Calculations with LAK in VASP 6.6.1 gave lattice parameter a and band gap for 11 crystals of space group Fd-3m, as tabulated below. The mean atomic mass is not a calculated result. It follows from the formula.

```
crystal,a (Å),mean atomic mass (u),band gap (eV)
PbS2,10.954,90.4,0.593
GeO2,7.945,34.9,3.831
Ru2Bi2O7,10.410,66.6,0.000
SiO2,7.391,20.0,5.573
LiTaO3,10.396,47.2,3.032
SnS2,10.503,60.9,1.847
RbAlO2,8.036,36.1,4.274
Ti2Bi2O7,10.420,56.9,3.222
CsAlO2,8.160,48.0,5.441
TiO2,8.412,26.6,3.858
Ge3N4,8.303,39.1,2.764
```

Values of band gap range from 0.000 eV for Ru2Bi2O7 to 5.573 eV for SiO2. Lattice parameter a and band gap tend to move in opposite directions: where lattice parameter a is larger, band gap is usually smaller. Compare SnS2 and Ru2Bi2O7: SnS2 has the larger lattice parameter a (10.503 Å, 10.410 Å), yet its band gap of 1.847 eV is larger than that of Ru2Bi2O7, 0.000 eV. Another exception: Ti2Bi2O7 has a larger lattice parameter a than Ge3N4 (10.420 Å versus 8.303 Å), while its band gap is larger (3.222 eV versus 2.764 eV). With almost equal lattice parameter a (10.410 Å, 10.420 Å), Ru2Bi2O7 and Ti2Bi2O7 still differ in band gap, at 0.000 eV and 3.222 eV.